## Calculated Fermi velocity and net spin moment per atom of crystals of three elements

Calculated Fermi velocity and net spin moment per atom (method PBE, code Elk) are tabulated for 7 crystals of three elements. All calculations start from structures previously relaxed with PBEsol. No calculation is involved in the mean atomic mass. It is fixed by the formula.

| crystal | mean Fermi velocity (×10⁵ m/s) | net moment per atom (μB) | mean atomic mass (u) |
|---|---|---|---|
| Mn2NiSi (F-43m) | 1.4 | 0.92 | 49.16 |
| MnNi2Si (Heusler) | 3.9 | 0.94 | 50.10 |
| FeCo2Ge (Heusler) | 2.7 | 1.36 | 61.59 |
| InFeCo2 (Heusler) | 5.8 | 1.27 | 72.13 |
| TiTaFe2 (Heusler) | 3.5 | 0.20 | 85.13 |
| Y2CoAg (P4/mmm) | 4.3 | 0.13 | 86.15 |
| TiMnHg2 (P4/mmm) | 1.6 | 0.00 | 126.00 |

InFeCo2 has the highest Fermi velocity in the table (5.8 ×10⁵ m/s), and Mn2NiSi has the lowest Fermi velocity (1.4 ×10⁵ m/s). Net spin moment per atom and Fermi velocity show no consistent trend with respect to each other here. Crystals that contain manganese, 3 in total, average 2.3 ×10⁵ m/s in Fermi velocity. The remaining crystals average 4.1 ×10⁵ m/s.